Calculations with PBE in SIESTA gave the densities of states near the Fermi level of 13 crystals of space group R3m. These values are collected in the table. The mean atomic mass comes from the formula alone. No calculation is needed for it.

<table>
<tr><th>crystal</th><th>mean atomic mass (u)</th><th>DOS within 0.2 eV of the Fermi level (states/eV per atom)</th></tr>
<tr><td>Al2Cd4AuIr</td><td>111.6</td><td>0.37</td></tr>
<tr><td>Ni2PdPt</td><td>104.7</td><td>1.53</td></tr>
<tr><td>Al2Cd4AgIr</td><td>100.5</td><td>0.38</td></tr>
<tr><td>Al2Cd4CuIr</td><td>94.9</td><td>0.38</td></tr>
<tr><td>Ge3Sn</td><td>84.1</td><td>0.06</td></tr>
<tr><td>Cu3SbSe4</td><td>78.5</td><td>0.59</td></tr>
<tr><td>Ti4CrFe2Cu</td><td>52.3</td><td>0.83</td></tr>
<tr><td>Ti4CrFe2Co</td><td>51.8</td><td>0.64</td></tr>
<tr><td>Ti4CrFe2Ni</td><td>51.7</td><td>0.72</td></tr>
<tr><td>LuCoNiO4</td><td>50.9</td><td>0.56</td></tr>
<tr><td>HfTi2V2N5</td><td>44.6</td><td>0.59</td></tr>
<tr><td>V3IrO6</td><td>44.1</td><td>0.61</td></tr>
<tr><td>Si5C3</td><td>22.1</td><td>0.17</td></tr>
</table>

Here the mean atomic mass does not follow the density of states near the Fermi level in any clear pattern. The density of states near the Fermi level ranges from 0.06 states/eV per atom for Ge3Sn to 1.53 states/eV per atom for Ni2PdPt. The mean density of states near the Fermi level is 0.94 states/eV per atom for the 3 crystals that contain nickel. It is 0.46 states/eV per atom for the remaining ones.